We computed band gap, minimum optical phonon frequency and maximum zone-centre phonon frequency without LO shift with r2SCAN+D4 in the unnamed plane-wave code for 10 crystals that contain sulfur, and the table gives the results.

```
crystal,structure,band gap (eV),min. optical phonon at Γ (cm⁻¹),"max. phonon at Γ, no LO shift (cm⁻¹)"
Cd4SeS3,P-43m,1.41,47.7,280.63
CdHgS2,R3m,0.53,28.2,294.87
CdS,wurtzite,1.66,41.2,300.07
BaSrCu2S2F2,P4mm,2.02,60.8,314.02
Zn4SeS3,P-43m,2.45,83.6,317.49
Bi2SI2O,P-4m2,1.59,-101.5,343.09
ZnS,wurtzite,2.83,71.0,345.11
AgGaS2,I-42d,1.61,32.2,366.24
La4TeSO4,Cmmm,2.81,53.6,541.66
Au2SO4,Fddd,1.31,13.4,1065.08
```

The band gap runs from 0.53 eV for CdHgS2 up to 2.83 eV for ZnS. There is a clear tendency in the table for a higher minimum optical phonon frequency to come with a larger band gap. The tendency does not hold for Cd4SeS3 and AgGaS2. The minimum optical phonon frequency is 47.7 cm⁻¹ for Cd4SeS3 and 32.2 cm⁻¹ for AgGaS2, while the band gap is 1.41 eV and 1.61 eV respectively, so the band gap of Cd4SeS3 is smaller. Negative numbers in this table are not errors. They stand for imaginary frequencies, and an imaginary frequency shows that the structure is not stable in the form given.